Listed here are 9 crystals of four elements with their formation energy and mean nearest-neighbour distance, calculated at the MACE-MPA-0 level using MACE. The mean atomic mass in the table is not a result of the calculations but follows from the chemical formula.

| crystal | mean atomic mass (u) | formation energy (eV/atom) | mean nearest-neighbour distance (Å) |
|---|---|---|---|
| MgPbSeS (P3m1) | 85.63 | -0.833 | 2.6146 |
| Y2ScAlO6 (P-6m2) | 34.57 | -3.524 | 2.0268 |
| Co2NiRuSi4 (R-3m) | 48.75 | -0.399 | 2.3788 |
| Ni3PdPt4Si8 (Pm) | 80.47 | -0.596 | 2.3616 |
| KNaTa2O6 (Amm2) | 52.00 | -2.809 | 2.1529 |
| AlGa3Sb3As (Amm2) | 84.54 | -0.205 | 2.5894 |
| Ga2In4Sb5N (P3m1) | 101.79 | 0.026 | 2.6021 |
| KLi2AuO2 (P1) | 46.99 | -1.292 | 2.0379 |
| CaCu3Sn4O12 (Im-3) | 44.88 | -1.574 | 2.0519 |

At 0.026 eV/atom, the formation energy of Ga2In4Sb5N is the highest in the set. The lowest formation energy belongs to Y2ScAlO6, with -3.524 eV/atom. Where one crystal has a larger mean nearest-neighbour distance than another, its formation energy is in most cases higher too. MgPbSeS does not fit this tendency: its mean nearest-neighbour distance is larger than that of Co2NiRuSi4 (2.6146 Å against 2.3788 Å), yet its formation energy is lower (-0.833 eV/atom against -0.399 eV/atom). Taking the 4 crystals that contain oxygen as a group, I obtain a mean formation energy of -2.300 eV/atom, against -0.401 eV/atom for all other entries. A similar mean nearest-neighbour distance need not mean a similar formation energy. Y2ScAlO6 and KLi2AuO2 have mean nearest-neighbour distances of 2.0268 Å and 2.0379 Å, but formation energies of -3.524 eV/atom and -1.292 eV/atom.